This table lists the density of states near the Fermi level and maximum atomic spin moment of 9 cobalt-doped crystals, which I calculated with r2SCAN in VASP. Before these calculations, the crystal structures were relaxed with PBEsol.

| crystal | crystal structure | defect | DOS within 0.4 eV of the Fermi level (states/eV per atom) | max. spin moment of an atom (μB) |
|---|---|---|---|---|
| CaNi4O8 | R-3m | Co-doped, cell of 26 atoms | 0.4 | 1.6 |
| PtRu | R-3m | Co-doped, +1% biaxial strain in the (0001) plane, cell of 32 atoms | 1.2 | 2.1 |
| Fe5Si3 | P6_3/mcm | Co-doped, cell of 32 atoms | 0.6 | 2.2 |
| PdPt2 | I4/mmm | Co-doped, cell of 27 atoms | 1.3 | 2.3 |
| Fe3Sn | P6_3/mmc | Co-doped, cell of 24 atoms | 0.5 | 2.7 |
| Mn5Si3 | P6_3/mcm | Co-doped, cell of 32 atoms | 0.6 | 3.0 |
| Fe3Ni13 | P-6m2 | Co-doped, cell of 48 atoms | 0.8 | 3.1 |
| Mn3Pt | Cu3Au type | Co-doped, cell of 32 atoms | 1.0 | 3.5 |
| MnNi3 | Cu3Au type | Co-doped, cell of 32 atoms | 0.7 | 3.6 |

I find the highest density of states near the Fermi level for Co-doped PdPt2 (1.3 states/eV per atom) and the lowest density of states near the Fermi level for Co-doped CaNi4O8 (0.4 states/eV per atom). The density of states near the Fermi level and the maximum atomic spin moment do not follow each other in any clear way here.